**Density of states near the Fermi level, degree of spin polarisation near the Fermi level and net spin moment per atom in crystals that contain manganese**

The table lists density of states near the Fermi level, degree of spin polarisation near the Fermi level and net spin moment per atom for 6 crystals that contain manganese. All values were calculated with PBEsol in Elk 10.4.9. These calculations used structures already relaxed with LDA.

| crystal | DOS within 0.2 eV of the Fermi level (states/eV per atom) | degree of spin polarisation (%) | net moment per atom (μB) |
|---|---|---|---|
| MnS (rock salt) | 0.7 | 26.58 | 1.85 |
| MnSe (rock salt) | 0.7 | 29.11 | 2.08 |
| MnPt (CsCl type) | 0.7 | 37.90 | 2.18 |
| MnTe (rock salt) | 0.8 | 42.39 | 2.05 |
| MnFe (CsCl type) | 1.1 | 54.42 | 1.47 |
| MnAl (CsCl type) | 1.0 | 82.87 | 0.90 |

MnPt has the largest net spin moment per atom in the table, 2.18 μB. MnAl has the smallest, 0.90 μB. Sorting by density of states near the Fermi level brings out an inverse trend. A higher density of states near the Fermi level generally means a smaller net spin moment per atom. The tendency does not always hold. For MnTe, the density of states near the Fermi level is higher than for MnS (0.8 states/eV per atom against 0.7 states/eV per atom), and still its net spin moment per atom is larger (2.05 μB against 1.85 μB). Split the table into the 3 crystals that have the rock-salt structure and the rest. The mean net spin moment per atom is 1.99 μB in the first group and 1.52 μB in the second. No steady trend in net spin moment per atom appears down the group: MnS 1.85 μB, MnSe 2.08 μB, MnTe 2.05 μB.